What follows is a table of volume per atom and density for 10 crystals that contain tin, computed with GPAW at the PBEsol level. Unlike the other columns, the mean atomic mass is not calculated in these runs. It is derived from the formula alone.

\begin{tabular}{lrrrr}
\hline
crystal & structure & volume per atom (Å³) & mean atomic mass (u) & density (g/cm³) \\
\hline
BaCuSnO4 & I4mm & 13.5 & 54.80 & 6.73 \\
Pt3SnTe8 & P-3m1 & 25.4 & 143.73 & 9.41 \\
Cu3AuSn4 & P2/m & 19.4 & 107.81 & 9.23 \\
AgAuPdSn & Pmn2\_1 & 17.3 & 132.49 & 12.72 \\
TiNbSn2O6 & I4mm & 12.9 & 47.42 & 6.10 \\
SiGe10Sn4C & Pm & 23.6 & 77.58 & 5.46 \\
CaHfSnPbO6 & Pmm2 & 13.7 & 64.05 & 7.76 \\
Ge2Sn2SeS3 & Pm & 22.0 & 69.73 & 5.25 \\
In4Au3Sn & P4mm & 21.7 & 146.11 & 11.18 \\
Si2Sn & antifluorite & 22.6 & 58.29 & 4.29 \\
\hline
\end{tabular}

Across the table, crystals with a higher density tend to have a higher mean atomic mass as well, although the trend is not strict. An example that runs the other way is BaCuSnO4, whose density of 6.73 g/cm³ is higher than the 5.25 g/cm³ of Ge2Sn2SeS3, while its mean atomic mass, 54.80 u, is lower than the 69.73 u found for Ge2Sn2SeS3. Even with heavier atoms, Ge2Sn2SeS3 ends up less dense than BaCuSnO4, because its volume per atom of 22.0 Å³ exceeds the 13.5 Å³ of BaCuSnO4 by enough to compensate. Since density is simply mean atomic mass over volume per atom, nothing else is needed to explain this. The crystals TiNbSn2O6 and Si2Sn likewise depart from the tendency. Although TiNbSn2O6 has the higher density of the two, 6.10 g/cm³ against 4.29 g/cm³ for Si2Sn, it shows the lower mean atomic mass, 47.42 u against 58.29 u. The atoms of Si2Sn occupy more room than those of TiNbSn2O6, at 22.6 Å³ against 12.9 Å³ per atom. This is the entire reason why Si2Sn is the less dense crystal even though its atoms are heavier, because density is the mean atomic mass divided by the volume per atom. The density is highest for AgAuPdSn, with 12.72 g/cm³, and lowest for Si2Sn, with 4.29 g/cm³.

Whether every crystal in this set can be made is not something these calculations reveal, and some of the structures exist only on paper.